# Table of Fermi velocities for crystals of the CsCl type

None of the numbers below were measured. The Fermi velocities of these 9 crystals of the CsCl type were calculated with PBEsol+SOC in Elk. The structures themselves were not relaxed in these calculations. That step had been done earlier with PBEsol. Mean atomic masses need no calculations of this kind, since the formula fixes them.

| crystal | mean atomic mass (u) | mean Fermi velocity (×10⁵ m/s) |
|---|---|---|
| WMo | 140 | 6.30 |
| ZnAu | 131 | 14.86 |
| ScPt | 120 | 6.51 |
| ScCd | 79 | 3.26 |
| CaIn | 77 | 8.43 |
| ScAg | 76 | 4.39 |
| GaCo | 64 | 2.50 |
| ScCu | 54 | 4.95 |
| TiCo | 53 | 3.02 |

- No crystal in the table exceeds the Fermi velocity of ZnAu, at 14.86 ×10⁵ m/s, and none falls below that of GaCo, at 2.50 ×10⁵ m/s.
- The Fermi velocity generally follows the mean atomic mass. Crystals with a higher mean atomic mass mostly show a higher Fermi velocity, even if not all of them do.
- Compare WMo with CaIn. WMo has a higher mean atomic mass, 140 u against 77 u, and still its Fermi velocity, at 6.30 ×10⁵ m/s, is lower than that of CaIn, at 8.43 ×10⁵ m/s.
- Likewise, ScCd has a higher mean atomic mass than ScCu (79 u and 54 u respectively), yet its Fermi velocity is lower: 3.26 ×10⁵ m/s, compared with 4.95 ×10⁵ m/s for ScCu.